**Computed formation energy and mean nearest-neighbour distance of crystals of space group P6_3/mmc**

We look at 12 crystals of space group P6_3/mmc in this table. The formation energy and mean nearest-neighbour distance were calculated with r2SCAN+SOC, using the unnamed plane-wave code.

| crystal | formation energy (eV/atom) | mean nearest-neighbour distance (Å) |
|---|---|---|
| MgWN2 | -1.057 | 2.129 |
| CdWN2 | -0.162 | 2.197 |
| Ti2AlN | -1.299 | 2.263 |
| Hf3AlC2 | -0.938 | 2.379 |
| VIr3 | -0.546 | 2.665 |
| AlSn | 0.319 | 2.666 |
| Mg2PtSn | -0.587 | 2.710 |
| AuSn | -0.006 | 2.740 |
| ThAl3 | -0.439 | 2.843 |
| ThPt3 | -1.108 | 2.856 |
| BaAgP | -0.889 | 2.875 |
| Ti3Sn | -0.330 | 2.914 |

Knowing the formation energy of a crystal in this table does not tell you much about its mean nearest-neighbour distance. Ti3Sn has the largest mean nearest-neighbour distance in the table, at 2.914 Å. MgWN2 has the smallest mean nearest-neighbour distance, at 2.129 Å.